The table lists the calculated mean nearest-neighbour distance, electronic permittivity and static permittivity of 7 crystals that contain germanium, obtained at the PBE level with the unnamed plane-wave code.

| crystal | structure | mean nearest-neighbour distance (Å) | electronic relative permittivity | static relative permittivity |
|---|---|---|---|---|
| Zn4SiGe2SnN8 | P1 | 1.90 | 6.2 | 11.5 |
| Zn4SiGe3N8 | P1 | 1.87 | 5.7 | 10.4 |
| Zn2SiGeN4 | Pc | 1.86 | 5.6 | 10.6 |
| Ge3N4 | P31c | 1.85 | 5.3 | 10.1 |
| Si5GeN8 | R-3m | 1.83 | 5.6 | 13.7 |
| HfSi4GeN8 | Pm | 1.77 | 5.0 | 9.6 |
| Si5GeN8 | Pm | 1.75 | 4.4 | 8.5 |

Where the electronic permittivity was higher, the mean nearest-neighbour distance was usually larger too. One exception was Si5GeN8 (R-3m) compared with Ge3N4. Its electronic permittivity was higher, at 5.6 versus 5.3, but its mean nearest-neighbour distance, at 1.83 Å, was smaller than the 1.85 Å of Ge3N4.